This table covers 9 crystals of space group Cmcm that contain selenium. Its columns give the mean nearest-neighbour distance and formation energy, computed with PET-OMat-S using UPET.

```
crystal      mean nearest-neighbour distance (Å)  formation energy (eV/atom)
CoHSe2                                      2.07                     −0.1161
FeHSe2                                      2.08                     −0.0600
CrHSe2                                      2.15                     −0.2866
BiPSe4                                      2.31                     −0.0904
VBiSe4                                      2.36                     −0.3487
BiSbSe4                                     2.56                     −0.0374
MgMn2Se3                                    2.73                     −0.6490
Ga2Tl2Te3Se                                 2.79                     −0.4242
Zr3Te2Se                                    2.83                     −0.9595
```

BiSbSe4 has the highest formation energy here, −0.0374 eV/atom. Zr3Te2Se has the lowest, −0.9595 eV/atom. Put the formation energy next to the mean nearest-neighbour distance. Where the formation energy is higher, the mean nearest-neighbour distance is mostly smaller. Not every pair follows this. For BiSbSe4, the formation energy is −0.0374 eV/atom, above the −0.1161 eV/atom of CoHSe2. But the mean nearest-neighbour distance of BiSbSe4 is 2.56 Å, which is larger than the 2.07 Å of CoHSe2. Take the 3 crystals that contain hydrogen as one group. Their formation energy averages −0.1542 eV/atom. Everything else averages −0.4182 eV/atom.